Values of elastic constant C33, elastic constant C13 and elastic constant C44 for crystals that contain calcium

With PBE in SIESTA, the elastic constant C33, elastic constant C13 and elastic constant C44 were calculated for 6 crystals that contain calcium, and the table collects the results.

| crystal | C33 (GPa) | C13 (GPa) | C44 (GPa) |
|---|---|---|---|
| CaZnO2 (P-6m2) | 200.2 | 68 | 67.3 |
| CaSc2CO2 (I4/mmm) | 186.6 | 75 | 44.1 |
| CaCuO2 (P4/mmm) | 181.5 | 27 | 36.5 |
| CaAuAs (P6_3/mmc) | 75.2 | 23 | 23.2 |
| Ca2AsH (P4/mmm) | 104.7 | 9 | 18.7 |
| Ca4Li2CdAg (R-3m) | 50.3 | 15 | 12.4 |

The elastic constant C33 of CaZnO2, 200.2 GPa, is the highest in the table, and that of Ca4Li2CdAg, 50.3 GPa, is the lowest. The elastic constant C44 and the elastic constant C33 tend to increase together across the table. The tendency does not hold for CaAuAs and Ca2AsH: the elastic constant C44 of CaAuAs is higher (23.2 GPa against 18.7 GPa), but its elastic constant C33, 75.2 GPa, is lower than that of Ca2AsH, 104.7 GPa. The mean elastic constant C33 is 189.4 GPa for the 3 crystals that contain oxygen and 76.7 GPa for all others.